Computed Young's modulus and density for crystals that contain hafnium

For 12 crystals that contain hafnium I have computed the Young's modulus and density with SevenNet-l3i5, using SevenNet. The results are collected in the table below.

```
crystal            Young's modulus (GPa)  density (g/cm³)
HfTiMo2Si8 (Pm)                    134.1            6.099
HfO2 (fluorite)                    290.6           10.691
Hf4CN3 (Pmmm)                      330.1           13.404
ZrHfVN3 (Imm2)                     274.2            9.089
Hf2CN (P4/mmm)                     382.9           13.151
HfSi3Se8 (C2/m)                     64.0            5.453
HfPdSi2 (Pmma)                     108.1            8.553
HfWCN (P3m1)                       283.3           14.504
HfSi4PbN8 (P1)                     211.3            6.344
SrHfCu10 (P6/mmm)                   97.7            8.412
Hf3NbN4 (Pm-3m)                    270.6           12.366
HfMoC (P3m1)                       216.8           11.072
```

There is a tendency, though not a strict one, for the density to increase with the Young's modulus. Consider HfTiMo2Si8 and SrHfCu10. The Young's modulus is 134.1 GPa for HfTiMo2Si8 and 97.7 GPa for SrHfCu10, so HfTiMo2Si8 has the higher Young's modulus. Its density, however, is lower: 6.099 g/cm³, as against 8.412 g/cm³. I have separated the 6 crystals that contain nitrogen from the rest. Their mean Young's modulus is 292.1 GPa, against 151.9 GPa for the others. Of the crystals in the table, Hf2CN has the highest Young's modulus, 382.9 GPa, and HfSi3Se8 the lowest, 64.0 GPa.